**Elemental crystals: density and volume per atom**

Here we have 9 elemental crystals, and the table gives their density and volume per atom as we calculate them with PBE in the unnamed plane-wave code.

| crystal | structure | density (g/cm³) | volume per atom (Å³) |
|---|---|---|---|
| C | P2_1 | 3.5 | 5.7 |
| P | Imma | 3.2 | 16.0 |
| W | C2/c | 17.6 | 17.3 |
| Nb | C2/m | 8.5 | 18.2 |
| In | bcc | 6.9 | 27.8 |
| In | Cmmm | 6.7 | 28.5 |
| Hg | I4_1/amd | 11.5 | 29.0 |
| Bi | Pmma | 9.9 | 35.0 |
| K | Pm-3n | 0.9 | 74.7 |

- We find no clear link between density and volume per atom across this table.
- Density is the mean atomic mass divided by the volume per atom. With the mass in u and the volume in Å³, we multiply by 1.6605 to get g/cm³.
- K has the largest volume per atom in the table, 74.7 Å³, and C has the smallest, 5.7 Å³.

Keep in mind that PBE usually makes volumes slightly too large and densities slightly too small.